Calculated densities of states near the Fermi level for crystals of four elements

Calculated values of densities of states near the Fermi level are given for 7 crystals of four elements. The calculations used LDA in SIESTA 5.4.2. Structures come from an earlier relaxation with r2SCAN. Unlike the other columns, the mean atomic mass comes from the formula alone.

| crystal | structure | mean atomic mass (u) | DOS within 0.2 eV of the Fermi level (states/eV per atom) |
|---|---|---|---|
| TaNb2CN2 | P3m1 | 67.8 | 0.41 |
| HfNb3Al2C2 | P3m1 | 66.9 | 0.37 |
| TiTaNbN3 | P3m1 | 60.6 | 0.44 |
| Ti3TaSi2Ge2 | Pmmm | 65.7 | 0.62 |
| NbWSiC | R3m | 79.2 | 0.79 |
| TiNbVSi6 | P2 | 40.0 | 0.30 |
| In2CuSnO6 | P-6m2 | 50.8 | 0.25 |

As a tendency, a higher density of states near the Fermi level goes with a higher mean atomic mass. Compare TiTaNbN3 with HfNb3Al2C2: the density of states near the Fermi level is 0.44 states/eV per atom against 0.37 states/eV per atom, so higher for TiTaNbN3, while the mean atomic mass of TiTaNbN3 is lower, 60.6 u against 66.9 u. NbWSiC has the highest density of states near the Fermi level (0.79 states/eV per atom), while In2CuSnO6 has the lowest density of states near the Fermi level (0.25 states/eV per atom). Of the entries, 3 contain silicon. Their mean density of states near the Fermi level is 0.57 states/eV per atom, compared with 0.37 states/eV per atom for the others.